# Crystals of space group P2_1/m: effective hole mass, bulk modulus and shear modulus

We start from a table of 7 crystals of space group P2_1/m. The columns give the effective hole mass, bulk modulus and shear modulus, which were obtained from PBEsol calculations run in VASP.

```
crystal    hole mass (mₑ)  bulk modulus (GPa)  shear modulus (GPa)
Al2AsP              0.280               70.82                 38.1
SrTeO3              0.501               56.13                 22.5
LuYO3               0.814              158.69                 49.3
MgZnCdO3            0.901              156.62                 60.2
TiSnO3              1.200               45.50                 28.3
Si2SnN4             1.286              194.14                 66.4
Ba2BrClF2           1.701               45.53                 19.9
```

There is a clear tendency here: where the shear modulus is higher, the bulk modulus is usually higher too. A departure from this is found for MgZnCdO3 and LuYO3. Although the shear modulus of MgZnCdO3 is higher (60.2 GPa versus 49.3 GPa), its bulk modulus is lower (156.62 GPa versus 158.69 GPa). If we sort by bulk modulus, Si2SnN4 comes out on top with 194.14 GPa and TiSnO3 ends up last with 45.50 GPa.